## Gap between filled and empty levels and maximum atomic spin moment of nitrogen vacancies in crystals that contain nitrogen

This table holds gap between filled and empty levels and maximum atomic spin moment for 13 nitrogen vacancies in crystals that contain nitrogen. The values come from r2SCAN calculations in VASP.

```
crystal     crystal structure                                               defect  gap between filled and empty levels (eV)  max. spin moment of an atom (μB)
Hf3Si3N8                   C2            N vacancy (site 4 of 4), cell of 27 atoms                                      0.51                              0.36
AlGaB4N6                   Pm            N vacancy (site 3 of 6), cell of 23 atoms                                      0.29                              0.31
LiGe2N3                Cmc2_1            N vacancy (3-fold site), cell of 35 atoms                                      0.62                              0.26
Si5SnN8                  R-3m           N vacancy (next to 4 Si), cell of 27 atoms                                      0.28                              0.22
Si3Ge3N8                 P31c  N vacancy (next to 1 Ge and 2 Si), cell of 27 atoms                                      0.41                              0.21
ScAl2N3                P6_3mc  N vacancy (next to 1 Al and 3 Sc), cell of 47 atoms                                      0.27                              0.14
Sc2GaIn2N5                 Cm            N vacancy (site 2 of 5), cell of 29 atoms                                      0.19                              0.14
Si3Sn3N8                   C2            N vacancy (site 1 of 4), cell of 27 atoms                                      0.39                              0.14
AlBN2                  Pmc2_1   N vacancy (next to 2 Al and 2 B), cell of 63 atoms                                      0.95                              0.14
ScAl3N4                 Pm-3m  N vacancy (next to 4 Al and 2 Sc), cell of 31 atoms                                      0.00                              0.13
Si3N4                   I-43d                          N vacancy, cell of 27 atoms                                      0.00                              0.10
ScAlInN3                 P3m1  N vacancy (next to 3 In and 1 Sc), cell of 47 atoms                                      0.00                              0.09
ScN               zinc blende                          N vacancy, cell of 31 atoms                                      0.00                              0.04
```

Averaged over the 5 crystals that contain scandium, the gap between filled and empty levels is 0.09 eV. The remaining crystals average 0.43 eV. The maximum atomic spin moment tends to be larger where the gap between filled and empty levels is larger. One exception: the N vacancy in AlBN2 has a larger gap between filled and empty levels than the N vacancy in AlGaB4N6 (0.95 eV against 0.29 eV), while its maximum atomic spin moment is smaller (0.14 μB against 0.31 μB).